Longitudinal speed of sound and Poisson's ratio of crystals of space group P-43m

Here we collect 10 crystals of space group P-43m together with their longitudinal speed of sound and Poisson's ratio. Every value was calculated with PBEsol, using VASP.

```
crystal,longitudinal speed of sound (km/s),Poisson's ratio
Mn4Se3S,3.6,0.339
Ti4Ni4Si3Ge,7.2,0.255
B4AsP3,10.0,0.141
Cu4ICl3,3.9,0.397
Li4MgZn3As4,5.1,0.207
SrLiIn3P4,4.2,0.382
Al4Sb3P,5.1,0.275
GaB3P4,9.1,0.182
Cu4IBr3,3.6,0.379
Be4SeS3,7.7,0.223
```

The Poisson's ratio ranges from 0.141 for B4AsP3 up to 0.397 for Cu4ICl3. Crystals with a higher Poisson's ratio mostly have a lower longitudinal speed of sound. SrLiIn3P4 and Mn4Se3S go against this. Although SrLiIn3P4 has the higher Poisson's ratio of the two (0.382 and 0.339), its longitudinal speed of sound of 4.2 km/s is higher than the 3.6 km/s of Mn4Se3S.